Calculated formation energy, density and mean nearest-neighbour distance of crystals that contain selenium

Calculated values (PET-MAD-S 1.6, UPET) of the formation energy, density and mean nearest-neighbour distance for 9 crystals that contain selenium follow. The formula alone determines the mean atomic mass given in the table.

| crystal | structure | mean atomic mass (u) | formation energy (eV/atom) | density (g/cm³) | mean nearest-neighbour distance (Å) |
|---|---|---|---|---|---|
| Cd4SeS3 | R-3m | 78 | -0.725 | 6.220 | 2.74 |
| K2SeBr6 | Fm-3m | 71 | -1.143 | 3.657 | 2.83 |
| Sb2Se8I | I422 | 91 | 0.074 | 5.192 | 2.55 |
| Sn2SeS | P4/nmm | 87 | -0.428 | 5.285 | 2.67 |
| BaAgSeF | P4/nmm | 86 | -2.306 | 6.312 | 2.72 |
| TaNbGeSe | P1 | 106 | -0.502 | 10.070 | 2.62 |
| Ge4Te3SeS4 | R3m | 73 | -0.104 | 5.030 | 2.55 |
| Ga2TeSe | P4_2/mcm | 87 | -0.353 | 5.392 | 2.71 |
| Zn4Hg2Te3Se3 | P3m1 | 107 | -0.529 | 6.389 | 2.55 |

Where the mean nearest-neighbour distance is larger, the formation energy is mostly lower. Compare Ga2TeSe with Zn4Hg2Te3Se3: mean nearest-neighbour distance 2.71 Å against 2.55 Å, formation energy -0.353 eV/atom against -0.529 eV/atom. The mean nearest-neighbour distance of Ga2TeSe is larger, yet its formation energy is higher. Nearly equal mean nearest-neighbour distance does not mean nearly equal formation energy. For BaAgSeF and Ga2TeSe the mean nearest-neighbour distance is 2.72 Å and 2.71 Å, the formation energy -2.306 eV/atom and -0.353 eV/atom.

The list may include crystals that cannot be made. Such calculations do not decide this, and some entries exist only on paper.